Computed volume per atom and formation energy of crystals that contain arsenic

We calculate the volume per atom and formation energy of 12 crystals that contain arsenic with PBE, using CP2K, and collect the results in the table below. The column for the mean atomic mass follows from each formula and needs no calculation.

```json
[
  {"crystal": "In6Sb2As2PN", "structure": "P1", "volume per atom (Å³)": 28.6, "mean atomic mass (u)": 93.94, "formation energy (eV/atom)": -0.0702},
  {"crystal": "Ga2B3As2N3", "structure": "Cm", "volume per atom (Å³)": 11.3, "mean atomic mass (u)": 36.37, "formation energy (eV/atom)": -0.1265},
  {"crystal": "Ga3InSb2As2", "structure": "Cm", "volume per atom (Å³)": 28.5, "mean atomic mass (u)": 89.67, "formation energy (eV/atom)": -0.2154},
  {"crystal": "Ga5Sb2As2P", "structure": "R3m", "volume per atom (Å³)": 25.9, "mean atomic mass (u)": 77.30, "formation energy (eV/atom)": -0.2544},
  {"crystal": "Ga4SbAs2P", "structure": "Cm", "volume per atom (Å³)": 24.7, "mean atomic mass (u)": 72.68, "formation energy (eV/atom)": -0.2993},
  {"crystal": "Al2In5As3P4", "structure": "R3m", "volume per atom (Å³)": 26.2, "mean atomic mass (u)": 69.77, "formation energy (eV/atom)": -0.3036},
  {"crystal": "Ga2AsP", "structure": "F-43m", "volume per atom (Å³)": 22.4, "mean atomic mass (u)": 61.34, "formation energy (eV/atom)": -0.3947},
  {"crystal": "Al12BiSb2As3P6", "structure": "P1", "volume per atom (Å³)": 23.9, "mean atomic mass (u)": 49.45, "formation energy (eV/atom)": -0.4270},
  {"crystal": "La2Ga2SbAsP2", "structure": "Pmm2", "volume per atom (Å³)": 31.3, "mean atomic mass (u)": 84.49, "formation energy (eV/atom)": -0.4655},
  {"crystal": "Al2AsN", "structure": "Pmn2_1", "volume per atom (Å³)": 15.7, "mean atomic mass (u)": 35.72, "formation energy (eV/atom)": -0.7047},
  {"crystal": "KGeAsCl2", "structure": "P-6m2", "volume per atom (Å³)": 30.3, "mean atomic mass (u)": 51.51, "formation energy (eV/atom)": -0.7364},
  {"crystal": "LiMnAsO4", "structure": "I-4", "volume per atom (Å³)": 14.2, "mean atomic mass (u)": 28.69, "formation energy (eV/atom)": -1.5249}
]
```

La2Ga2SbAsP2 gives the largest volume per atom, 31.3 Å³. At the other end, Ga2B3As2N3 gives 11.3 Å³. The volume per atom and the mean atomic mass tend to move together: where the volume per atom is larger, the mean atomic mass is usually higher too. KGeAsCl2 departs from this tendency. Its volume per atom is larger than that of Ga5Sb2As2P (30.3 Å³ against 25.9 Å³), but its mean atomic mass is lower (51.51 u against 77.30 u). The 6 crystals that contain antimony have a mean volume per atom of 27.1 Å³, and the others have one of 20.0 Å³.